**Table: band gaps of crystals that contain oxygen**

We calculated band gaps for 11 crystals that contain oxygen. The method was r2SCAN and the program was VASP 6.6.1. The results are collected in the table below. These results rest on structures relaxed with PBE, which is another method than the one used here. The mean atomic mass is not a calculated result. It follows directly from the formula of each crystal.

| crystal | structure | band gap (eV) | mean atomic mass (u) |
|---|---|---|---|
| CdHgIr2O6 | Amm2 | 0.00 | 79.3 |
| BaCaHg2O4 | P4/mmm | 0.00 | 80.3 |
| TiNbPb2O6 | Pmm2 | 0.00 | 65.1 |
| SmCuBiO4 | I4mm | 0.00 | 69.6 |
| GeTeO4 | Cmmm | 0.74 | 44.0 |
| Ba2ScTaO6 | P4/mmm | 1.40 | 59.7 |
| CaSn2PbO6 | Pmm2 | 1.80 | 58.1 |
| BaTiO3 | cubic perovskite | 2.07 | 46.6 |
| SrCaTi2O6 | Cmcm | 2.41 | 31.9 |
| ZrSiSn2O8 | C2/m | 2.83 | 40.4 |
| Ti2SnO6 | C222 | 3.89 | 34.5 |

For most crystals here, the band gap and the mean atomic mass change in opposite directions. A larger band gap usually comes with a lower mean atomic mass. CaSn2PbO6 and GeTeO4 go against this tendency. CaSn2PbO6 has the larger band gap of the two (1.80 eV and 0.74 eV), but its mean atomic mass of 58.1 u is higher than that of GeTeO4, which is 44.0 u. Of the crystals in the table, 3 contain tin. These have a mean band gap of 2.84 eV. The other crystals have a mean of 0.83 eV.